# Mean nearest-neighbour distance and formation energy in crystals of three elements

The table lists the mean nearest-neighbour distance and formation energy of 13 crystals of three elements. All values were calculated with PW91 in VASP 6.6.1.

| crystal | structure | mean nearest-neighbour distance (Å) | formation energy (eV/atom) |
|---|---|---|---|
| TaNbBi2 | Pc | 2.892 | 0.434 |
| MgAg4Ge | P-6m2 | 2.742 | -0.026 |
| NiCu2Hg | P4/mmm | 2.684 | 0.124 |
| KNaO | half-Heusler | 2.640 | -1.107 |
| NbAlCo2 | P4/mmm | 2.580 | -0.325 |
| W2MoSi6 | C222 | 2.576 | -0.295 |
| SiSn2C | P-4m2 | 2.371 | 0.662 |
| CaCdO2 | P4/mmm | 2.291 | -1.755 |
| WMoC | R3m | 2.127 | -0.071 |
| TiMoC | I-4m2 | 2.048 | -0.444 |
| ScAlO3 | cubic perovskite | 1.972 | -2.962 |
| YVO4 | I4_1/amd | 1.825 | -3.131 |
| WMoO6 | P4mm | 1.824 | -2.142 |

Of all crystals here, TaNbBi2 has the largest mean nearest-neighbour distance, with 2.892 Å. At the other end is WMoO6, with 1.824 Å. There is a trend between the mean nearest-neighbour distance and the formation energy. Crystals with a larger mean nearest-neighbour distance mostly show a higher formation energy. An exception is KNaO. Its mean nearest-neighbour distance of 2.640 Å is larger than the 2.127 Å of WMoC. Its formation energy of -1.107 eV/atom is lower than the -0.071 eV/atom of WMoC.